**Computed substitution energy, change in volume per atom and distance to the site's neighbours for selenium-doped crystals that contain phosphorus**

We consider 8 selenium-doped crystals that contain phosphorus. Their substitution energy, change in volume per atom and distance to the site's neighbours were calculated at the PBEsol level with VASP 6.6.1 and are listed in the table.

<table>
<tr><th>crystal</th><th>crystal structure</th><th>defect</th><th>substitution energy (eV)</th><th>change in volume (%)</th><th>mean distance to neighbours (Å)</th></tr>
<tr><td>SnPbPCl</td><td>R3m</td><td>Se-doped, cell of 28 atoms</td><td>-0.481</td><td>1.361</td><td>2.9904</td></tr>
<tr><td>Na2CuP</td><td>Cmcm</td><td>Se-doped, cell of 32 atoms</td><td>-0.328</td><td>0.398</td><td>2.3413</td></tr>
<tr><td>AlGaSbP</td><td>R3m</td><td>Se-doped, cell of 28 atoms</td><td>0.008</td><td>2.012</td><td>2.6300</td></tr>
<tr><td>GaIn3P4</td><td>Amm2</td><td>Se-doped, +2.25% biaxial strain in the (001) plane, cell of 32 atoms</td><td>0.053</td><td>1.129</td><td>2.6859</td></tr>
<tr><td>AlGa3P2N2</td><td>P3m1</td><td>Se-doped, cell of 32 atoms</td><td>0.493</td><td>5.849</td><td>2.4771</td></tr>
<tr><td>Al4GaP5</td><td>I-4</td><td>Se-doped, cell of 30 atoms</td><td>0.497</td><td>0.349</td><td>2.5167</td></tr>
<tr><td>AgP2</td><td>P2_1/c</td><td>Se-doped, cell of 24 atoms</td><td>0.785</td><td>2.062</td><td>2.6359</td></tr>
<tr><td>Ca3PI3</td><td>I4_132</td><td>Se-doped, cell of 28 atoms</td><td>1.620</td><td>-1.081</td><td>2.8733</td></tr>
</table>

- The values of the change in volume per atom span a range between Se-doped Ca3PI3, at -1.081 %, and Se-doped AlGa3P2N2, at 5.849 %.
- No systematic connection between the substitution energy and the change in volume per atom is apparent in these results.
- Taking only the 3 crystals that contain aluminium, the mean change in volume per atom comes to 2.737 %. Over all other entries it is 0.774 %.
- Although the substitution energy of Se-doped AlGa3P2N2 (0.493 eV) is close to that of Se-doped Al4GaP5 (0.497 eV), their changes in volume per atom differ clearly, at 5.849 % and 0.349 %.